**Crystals of two elements: density, formation energy and mean nearest-neighbour distance**

With PBEsol in GPAW, the density, formation energy and mean nearest-neighbour distance were calculated for 10 crystals of two elements. The table collects the results. Unlike the other columns, the mean atomic mass was not calculated but taken from the formula.

```
crystal    structure  mean atomic mass (u)  density (g/cm³)  formation energy (eV/atom)  mean nearest-neighbour distance (Å)
ZrAl2    cubic Laves                    48              4.6                      -0.546                               2.7919
AlSb       rock salt                    74              5.4                       0.015                               2.8451
Ge7Sn5            Cm                    92              5.5                       0.090                               2.5718
Ge3Pb           C2/m                   106              6.5                       0.180                               2.5307
YNb             R-3m                    91              6.8                       0.495                               3.1546
ZrAs2           Pnma                    80              7.2                      -0.927                               2.7079
Ta2O5           Cmmm                    63              7.6                      -2.845                               1.9372
Nb3Sb          Pm-3n                   100              9.3                      -0.352                               2.6917
IrSe2           C2/m                   117             10.2                      -0.352                               2.4510
Au3W           Fm-3m                   194             19.2                       0.518                               2.7935
```

At the top end of the density range stands Au3W with 19.2 g/cm³. The bottom end is ZrAl2 with 4.6 g/cm³. Crystals with a higher density mostly have a higher mean atomic mass as well, though the rule does not hold for every pair. For Ta2O5 and Ge7Sn5 the tendency is reversed: density 7.6 g/cm³ against 5.5 g/cm³, mean atomic mass 63 u against 92 u, so Ta2O5 has the higher density but the lower mean atomic mass. Because density is mean atomic mass over volume per atom, Ge7Sn5 can be less dense than Ta2O5 while having the heavier atoms. Each atom of Ge7Sn5 occupies 27.5 Å³, whereas in Ta2O5 it occupies 13.8 Å³.